## Table of electron affinity, band gap and ionisation energy for sheets that contain chlorine

Listed here are 6 sheets that contain chlorine with their electron affinity, band gap and ionisation energy, calculated at the HSEsol level using VASP 6.6.1. All structures had first been relaxed using PBE+D3(BJ).

| crystal | form | electron affinity (eV) | band gap (eV) | ionisation energy (eV) |
|---|---|---|---|---|
| MgCl2 | turned 180°, Cl over Cl | 2.0 | 7.223 | 9.23 |
| CdHgCl4 | 2 layers | 4.8 | 3.756 | 8.59 |
| NaBiCl4 | single layer | 4.6 | 3.695 | 8.31 |
| TiCdCl6 | single layer | 5.4 | 3.325 | 8.76 |
| ZrNCl | 2 layers | 4.5 | 2.807 | 7.32 |
| ZrTiN2Cl2 | 2 layers | 5.3 | 2.024 | 7.32 |

The table shows a general trend of higher ionisation energies in crystals with larger band gaps. Compared with TiCdCl6, CdHgCl4 has a larger band gap, 3.756 eV against 3.325 eV. Its ionisation energy, however, is lower: 8.59 eV for CdHgCl4 and 8.76 eV for TiCdCl6.